Ionisation energy, minimum direct gap and effective electron mass of sheets that contain molybdenum

The table below lists the ionisation energy, minimum direct gap and effective electron mass of 8 sheets that contain molybdenum, calculated with r2SCAN+rVV10 in VASP.

<table>
<tr><th>crystal</th><th>form</th><th>ionisation energy (eV)</th><th>minimum direct gap (eV)</th><th>electron mass (mₑ)</th></tr>
<tr><td>WMoTe4</td><td>single layer</td><td>4.98</td><td>1.2</td><td>0.40</td></tr>
<tr><td>Mo2SeS3</td><td>2 layers</td><td>5.89</td><td>1.7</td><td>0.55</td></tr>
<tr><td>MoSe2</td><td>3 layers</td><td>5.27</td><td>1.5</td><td>0.64</td></tr>
<tr><td>MoTe2</td><td>4 layers</td><td>4.97</td><td>1.1</td><td>0.53</td></tr>
<tr><td>MoTe4Br</td><td>single layer</td><td>5.30</td><td>1.3</td><td>0.46</td></tr>
<tr><td>WMoSe4</td><td>single layer</td><td>5.46</td><td>1.6</td><td>0.43</td></tr>
<tr><td>Hg2MoO4</td><td>single layer</td><td>7.31</td><td>2.8</td><td>0.51</td></tr>
<tr><td>MoO3</td><td>3 layers</td><td>8.89</td><td>3.2</td><td>0.68</td></tr>
</table>

As a rule, though with exceptions, a crystal whose minimum direct gap is larger also has a higher ionisation energy. Not every pair follows it, however. For MoSe2 the minimum direct gap is 1.5 eV and for MoTe4Br it is 1.3 eV, so MoSe2 has the larger minimum direct gap, but its ionisation energy of 5.27 eV is lower than the 5.30 eV found for MoTe4Br. At 3.2 eV, the minimum direct gap of MoO3 is the largest listed, whereas that of MoTe2, at 1.1 eV, is the smallest. Averaged over the 3 crystals that contain tellurium, the minimum direct gap is 1.2 eV, against 2.2 eV for the rest.